Using SevenNet 0.13.0, the elastic constant C13, density, elastic constant C33 and elastic constant C44 of the 11 crystals of three elements collected in this table were computed with SevenNet-0.

| crystal | structure | C13 (GPa) | density (g/cm³) | C33 (GPa) | C44 (GPa) |
|---|---|---|---|---|---|
| Ta4CN | P31m | 231 | 14.990 | 372 | 81 |
| HfTiN2 | P-3m1 | 187 | 9.862 | 533 | 115 |
| GaCo3Cu4 | P3m1 | 96 | 8.618 | 225 | 27 |
| NiP2O6 | P-31m | 90 | 4.483 | 250 | 52 |
| Sr2Ir3O8 | R-3m | 75 | 7.795 | 119 | 22 |
| Ca2Ir3O8 | R-3m | 67 | 7.503 | 103 | 20 |
| In7Au4Sb | R3m | 43 | 9.395 | 57 | 5 |
| CdGeAs2 | I-42d | 42 | 5.263 | 59 | 15 |
| LiLa3In4 | I4mm | 36 | 6.293 | 49 | 8 |
| MgInBi | P4/nmm | 18 | 6.477 | 26 | 0 |
| K4HBr3 | P4/mmm | 4 | 2.353 | 29 | 6 |

Across the table, the elastic constant C33 ranges from 26 GPa for MgInBi to 533 GPa for HfTiN2. There is a general tendency for the elastic constant C33 to be higher where the elastic constant C44 is higher. This does not hold for LiLa3In4 compared with In7Au4Sb. With a higher elastic constant C44, 8 GPa versus 5 GPa, LiLa3In4 nonetheless has a lower elastic constant C33, 49 GPa versus 57 GPa.